**Crystals of three elements: volume per atom, Debye temperature and Grüneisen parameter**

This table covers 7 crystals of three elements. The columns give volume per atom, Debye temperature and Grüneisen parameter, calculated with PET-OMAD-S in UPET.

<table>
<tr><th>crystal</th><th>volume per atom (Å³)</th><th>elastic Debye temperature (K)</th><th>Grüneisen parameter at 300 K</th></tr>
<tr><td>K8SeS3 (Pm-3m)</td><td>33.810</td><td>230</td><td>1.3</td></tr>
<tr><td>Mg2ZnTe3 (I-4m2)</td><td>31.485</td><td>191</td><td>0.6</td></tr>
<tr><td>GaCuSe2 (I-42d)</td><td>21.484</td><td>265</td><td>0.9</td></tr>
<tr><td>Zn2SeO (P-4m2)</td><td>16.389</td><td>298</td><td>0.5</td></tr>
<tr><td>Ni3PtSi8 (Pm-3m)</td><td>13.811</td><td>345</td><td>1.8</td></tr>
<tr><td>Al2NiOs (P4/mmm)</td><td>12.644</td><td>473</td><td>1.8</td></tr>
<tr><td>Hf2TaC3 (P-3m1)</td><td>11.735</td><td>519</td><td>1.7</td></tr>
</table>

A larger volume per atom mostly goes with a lower Debye temperature. Compare K8SeS3 and Mg2ZnTe3. For K8SeS3, the volume per atom is 33.810 Å³, for Mg2ZnTe3 it is 31.485 Å³. So the volume per atom of K8SeS3 is larger. But the Debye temperature of K8SeS3, 230 K, is higher than that of Mg2ZnTe3, 191 K.